## Net spin moment per atom and volume per atom for a set of crystals of space group C2/c

Here are 10 crystals of space group C2/c with their net spin moment per atom and volume per atom. None of these numbers were measured. They come from r2SCAN calculations run in VASP 6.6.1.

| crystal | net moment per atom (μB) | volume per atom (Å³) |
|---|---|---|
| CoPd3 | 0.772 | 14.30 |
| NiPd3 | 0.500 | 14.16 |
| FeSbO2F2 | 0.000 | 13.11 |
| MgVF5 | 0.286 | 12.20 |
| LuTiSi2O7 | 0.091 | 11.84 |
| CaFeSi2O6 | 0.400 | 11.23 |
| CaCoSi2O6 | 0.300 | 10.99 |
| Mn2CrO4 | 0.286 | 10.85 |
| NbVO4 | 0.333 | 10.10 |
| FeH2SO5 | 0.444 | 10.03 |

The volume per atom ranges from 10.03 Å³ for FeH2SO5 up to 14.30 Å³ for CoPd3. The net spin moment per atom and the volume per atom vary here without a clear connection.